Using UPET with PET-OMat-S, we computed the density and mean nearest-neighbour distance of 8 crystals that contain sulfur. The table summarizes the results. Mean atomic mass is set by the formula alone and is not a calculated quantity.

```
crystal           density (g/cm³)  mean atomic mass (u)  mean nearest-neighbour distance (Å)
Pb5Se4S (Immm)                7.8                   138                               3.0681
Cd6Se5S (C2/m)                6.5                    92                               2.8143
Cd8Se3S5 (P3m1)               4.9                    81                               2.5908
Sc2ZnS4 (spinel)              3.2                    41                               2.4358
LaAgSO (P3m1)                 5.5                    74                               2.4168
InAgSO (P3m1)                 5.6                    68                               2.3358
CuRh2S4 (spinel)              5.5                    57                               2.3186
Cu2GeS3 (Imm2)                4.4                    49                               2.2700
```

On the whole, entries whose mean nearest-neighbour distance is larger also show a higher mean atomic mass. Despite a mean nearest-neighbour distance of 2.4358 Å, larger than the 2.3358 Å of InAgSO, Sc2ZnS4 has a mean atomic mass of 41 u, which is lower than the 68 u of InAgSO. In this set, the mean nearest-neighbour distance is largest for Pb5Se4S (3.0681 Å) and smallest for Cu2GeS3 (2.2700 Å).